### Maximum shift of a host atom, outward shift of the neighbours and maximum atomic spin moment of point defects in crystals that contain aluminium

This table contains calculated values of the maximum shift of a host atom, outward shift of the neighbours and maximum atomic spin moment for 12 point defects in crystals that contain aluminium. The calculations were made with PBEsol in VASP.

```
crystal    crystal structure                                               defect  max. shift of a host atom (Å)  mean outward shift of neighbours (Å)  max. spin moment of an atom (μB)
MnAlCu2              Heusler                  Al-on-Cu antisite, cell of 32 atoms                          0.098                                 0.062                               3.3
TiVAl2O6                 R-3                   Al-on-V antisite, cell of 40 atoms                          0.094                                -0.094                               2.2
CsAlMo2O8              P-3m1                         Mo vacancy, cell of 35 atoms                          0.833                                -0.459                               1.5
AlGaIn2O6                 Cm           In vacancy (4-fold site), cell of 29 atoms                          0.337                                -0.112                               0.6
AlGaIn6N8               P3m1           In vacancy (site 2 of 2), cell of 31 atoms                          0.275                                 0.200                               0.5
AlF3               ReO3 type                         Al vacancy, cell of 31 atoms                          0.012                                 0.012                               0.4
AlNi3             Cu3Au type                         Al vacancy, cell of 31 atoms                          0.039                                -0.039                               0.4
Al4AsP3                   Pm     Al-on-P antisite (site 1 of 3), cell of 32 atoms                          0.228                                 0.172                               0.2
Al4As3P                P-43m                   Al-on-P antisite, cell of 64 atoms                          0.164                                 0.164                               0.2
AlGa2P3                I-4m2  P vacancy (next to 2 Al and 2 Ga), cell of 29 atoms                          0.355                                -0.233                               0.1
InAlN2                  R-3m                         In vacancy, cell of 27 atoms                          0.117                                 0.116                               0.1
AlCuSe2                I-42d                  Cu-on-Al antisite, cell of 32 atoms                          0.086                                -0.034                               0.0
```

Sorting by the maximum atomic spin moment does not bring the outward shift of the neighbours into any recognisable order. Among the crystals listed, the maximum atomic spin moment is largest for the Al-on-Cu antisite in MnAlCu2 at 3.3 μB and smallest for the Cu-on-Al antisite in AlCuSe2 at 0.0 μB.